## Table of density and volume per atom for crystals of two elements

The table lists the density and volume per atom of 11 crystals of two elements, calculated with PBE in VASP 6.6.1. Mean atomic masses are taken from the chemical formula, not calculated. PBE usually gives volumes slightly larger than measured, and so densities slightly too low.

```
crystal	mean atomic mass (u)	density (g/cm³)	volume per atom (Å³)
MgB3 (P6/mmm)	14.18	1.709	13.78
Be3S5 (Cmmm)	23.42	1.910	20.36
Al5P2 (P6/mmm)	28.12	2.405	19.42
BP (Ibam)	20.89	2.811	12.34
Al4Ir (P6_3/mmc)	60.03	3.731	26.72
LiZn2 (I4_1/amd)	45.90	4.457	17.10
Ga4N (P4/mmm)	58.58	5.742	16.94
InSb2 (Cmcm)	119.45	5.784	34.29
La3N (Cu3Au type)	107.68	7.606	23.51
VCd (WC type)	81.68	7.890	17.19
Tb2N (I4/mmm)	110.62	9.538	19.26
```

Across the table, density and mean atomic mass largely rise together. Compare VCd and InSb2: density 7.890 g/cm³ and 5.784 g/cm³, mean atomic mass 81.68 u and 119.45 u. Despite the higher density, VCd has the lower mean atomic mass. The lower density of InSb2 relative to VCd comes from its volume per atom (34.29 Å³ against 17.19 Å³), which outweighs its higher mean atomic mass. Splitting the table into the 3 crystals that contain nitrogen and the rest gives mean densities of 7.629 g/cm³ and 3.837 g/cm³.